Here we collect the defect formation energy and maximum gap near the Fermi level of 9 point defects in crystals that contain scandium. Every value was calculated with PBEsol, using Quantum ESPRESSO 7.5.

| crystal | crystal structure | defect | defect formation energy (eV) | max. gap near the Fermi level (eV) |
|---|---|---|---|---|
| Sc3Al2InN6 | C2 | Sc-on-Al antisite (site 2 of 2), cell of 36 atoms | -1.61 | 1.15 |
| Sc4InN5 | R-3m | F interstitial, cell of 31 atoms | 0.89 | 0.79 |
| Sc2ZnSiO6 | P2_1/c | Zn vacancy, cell of 39 atoms | 4.76 | 4.42 |
| Sc3Ga2N5 | C2/m | Ga vacancy, cell of 29 atoms | 5.26 | 1.37 |
| Sc3In2N5 | R-3m | Sc vacancy (site 2 of 2), cell of 29 atoms | 9.44 | 1.75 |
| ScInO3 | R32 | Sc interstitial, cell of 41 atoms | 1.05 | 1.88 |
| Sc2AlInO6 | R3 | O interstitial, cell of 41 atoms | 1.55 | 3.76 |
| Sc3BiO6 | R3 | Sc-on-Bi antisite, cell of 40 atoms | -5.70 | 3.25 |
| ScAlIn2O6 | R3 | Li interstitial, cell of 41 atoms | 0.07 | 2.70 |

No crystal here goes above the maximum gap near the Fermi level of the Zn vacancy in Sc2ZnSiO6, which is 4.42 eV, or below that of the F interstitial in Sc4InN5, which is 0.79 eV. The defect formation energy does not follow the maximum gap near the Fermi level in any obvious way across this set of crystals. Taking the 5 crystals that contain oxygen on their own, their maximum gap near the Fermi level averages 3.20 eV. For the remaining crystals the mean is 1.27 eV.

The defects are neutral, and their energies are given for atoms exchanged with the pure elements.